For 15 crystals of four elements, the shear modulus, Poisson's ratio, longitudinal speed of sound and Debye temperature were calculated with UPET 0.3.1 at the PET-OMat-S level and are given in the table.

\begin{tabular}{lrrrr}
\hline
crystal & shear modulus (GPa) & Poisson's ratio & longitudinal speed of sound (km/s) & elastic Debye temperature (K) \\
\hline
Cs3SbAsI9 (P3m1) & 4.02 & 0.280 & 1.749 & 88.30 \\
Cs3KAg2Sb2 (Pm) & 5.38 & 0.323 & 2.152 & 105.68 \\
FeRuSb2O6 (R3) & 14.97 & 0.362 & 3.341 & 219.92 \\
Ga2AgAsS2 (I-4m2) & 25.98 & 0.308 & 4.474 & 276.39 \\
Ni3Pd3SiGe2 (Pm) & 45.63 & 0.369 & 4.921 & 315.19 \\
CoPt6IrSi8 (Cm) & 78.81 & 0.312 & 4.992 & 354.26 \\
Ta2W3MoN6 (P3m1) & 53.06 & 0.406 & 5.220 & 303.56 \\
HfTa3Al2C2 (P3m1) & 109.20 & 0.239 & 5.369 & 420.68 \\
Li2HfWO6 (R3) & 92.17 & 0.212 & 5.946 & 532.00 \\
Ta3Nb3P4N2 (P1) & 108.92 & 0.286 & 6.248 & 466.02 \\
Th2FeReB8 (Amm2) & 166.74 & 0.197 & 6.605 & 602.59 \\
LiAlC2O6 (R-3) & 48.28 & 0.239 & 7.043 & 654.45 \\
ZrSi5SnC5 (P3) & 63.32 & 0.321 & 7.326 & 537.61 \\
HfNb2Mo3N6 (P-62m) & 186.14 & 0.258 & 7.751 & 664.17 \\
ScAlB2N4 (Pm) & 58.04 & 0.346 & 8.806 & 668.74 \\
\hline
\end{tabular}

ScAlB2N4 has the highest longitudinal speed of sound (8.806 km/s) and Cs3SbAsI9 the lowest (1.749 km/s). There is a tendency for the Debye temperature to be higher in crystals whose longitudinal speed of sound is higher.

Ta2W3MoN6 has a higher longitudinal speed of sound than Ni3Pd3SiGe2 (5.220 km/s against 4.921 km/s), but its Debye temperature is lower (303.56 K against 315.19 K). The mean longitudinal speed of sound is 2.414 km/s for the 3 crystals that contain antimony and 6.225 km/s for all other crystals in the table.